Listed below are the shear modulus, transverse speed of sound and volume per atom of 12 crystals that contain iodine, as calculated with PET-OMAD-S in UPET. The column with the mean atomic mass needs no calculation, since the formula alone determines it.

```json
[
  {"crystal": "Mg4IBr7 (Cm)", "mean atomic mass (u)": 65.29, "shear modulus (GPa)": 17.73, "transverse speed of sound (km/s)": 2.091, "volume per atom (Å³)": 26.743},
  {"crystal": "Cs4IBr3 (Im-3m)", "mean atomic mass (u)": 112.28, "shear modulus (GPa)": 8.41, "transverse speed of sound (km/s)": 1.346, "volume per atom (Å³)": 40.175},
  {"crystal": "K3LiI4 (Pm-3m)", "mean atomic mass (u)": 78.98, "shear modulus (GPa)": 6.38, "transverse speed of sound (km/s)": 1.387, "volume per atom (Å³)": 39.565},
  {"crystal": "CaI2 (Pnnm)", "mean atomic mass (u)": 97.96, "shear modulus (GPa)": 7.19, "transverse speed of sound (km/s)": 1.324, "volume per atom (Å³)": 39.659},
  {"crystal": "Rb3LiI4 (Pm-3m)", "mean atomic mass (u)": 96.37, "shear modulus (GPa)": 5.75, "transverse speed of sound (km/s)": 1.263, "volume per atom (Å³)": 44.402},
  {"crystal": "NaLi3I4 (Pm-3m)", "mean atomic mass (u)": 68.93, "shear modulus (GPa)": 12.77, "transverse speed of sound (km/s)": 1.758, "volume per atom (Å³)": 27.685},
  {"crystal": "CsNa3I4 (Pm-3m)", "mean atomic mass (u)": 88.69, "shear modulus (GPa)": 6.34, "transverse speed of sound (km/s)": 1.333, "volume per atom (Å³)": 41.233},
  {"crystal": "CuAgI2 (P-4m2)", "mean atomic mass (u)": 106.30, "shear modulus (GPa)": 9.19, "transverse speed of sound (km/s)": 1.247, "volume per atom (Å³)": 29.858},
  {"crystal": "Cs3RbI4 (Pm-3m)", "mean atomic mass (u)": 123.97, "shear modulus (GPa)": 4.00, "transverse speed of sound (km/s)": 1.024, "volume per atom (Å³)": 54.000},
  {"crystal": "Cu2IN (C2)", "mean atomic mass (u)": 67.00, "shear modulus (GPa)": 12.19, "transverse speed of sound (km/s)": 1.454, "volume per atom (Å³)": 19.302},
  {"crystal": "Zn6P3I2Br (P31m)", "mean atomic mass (u)": 68.24, "shear modulus (GPa)": 12.90, "transverse speed of sound (km/s)": 1.672, "volume per atom (Å³)": 24.549},
  {"crystal": "LiI (zinc blende)", "mean atomic mass (u)": 66.92, "shear modulus (GPa)": 2.06, "transverse speed of sound (km/s)": 0.766, "volume per atom (Å³)": 31.657}
]
```

The highest transverse speed of sound in the table belongs to Mg4IBr7, with 2.091 km/s, and the lowest to LiI, with 0.766 km/s. In most cases, the crystal with the higher transverse speed of sound also has the higher shear modulus. This does not hold for K3LiI4 and CuAgI2. The transverse speed of sound of K3LiI4 is higher (1.387 km/s against 1.247 km/s), but its shear modulus of 6.38 GPa is lower than the 9.19 GPa of CuAgI2. The mean transverse speed of sound is 1.703 km/s for the 3 crystals that contain bromine and 1.284 km/s for all others.